Below are the shear modulus and volume per atom of 11 crystals that contain copper. All values come from calculations with PBE in VASP 6.6.1.

\begin{tabular}{lrrr}
\hline
crystal & structure & shear modulus (GPa) & volume per atom (Å³) \\
\hline
MgCuSn & half-Heusler & 34.77 & 20.324 \\
CuSbSO & R3m & 20.43 & 17.721 \\
Na3CuBr4 & P-43m & 3.52 & 32.453 \\
CuPd & CsCl type & 45.29 & 13.700 \\
ZnCu & CsCl type & 33.31 & 13.086 \\
Rb3K3Cu2O2 & P-4m2 & 9.69 & 33.278 \\
InCuSeS & Cc & 23.01 & 23.583 \\
AlGaCu2O4 & P-3m1 & 67.87 & 10.841 \\
CuAu & P4/mmm & 35.68 & 15.002 \\
CuRh & CsCl type & 46.28 & 13.206 \\
AlCoCu & P3m1 & 55.00 & 12.481 \\
\hline
\end{tabular}

Crystals with a higher shear modulus mostly have a smaller volume per atom. Compare CuPd and ZnCu. Although the shear modulus of CuPd is higher (45.29 GPa against 33.31 GPa), its volume per atom (13.700 Å³) is larger than the 13.086 Å³ of ZnCu. The volume per atom ranges from 10.841 Å³ for AlGaCu2O4 to 33.278 Å³ for Rb3K3Cu2O2.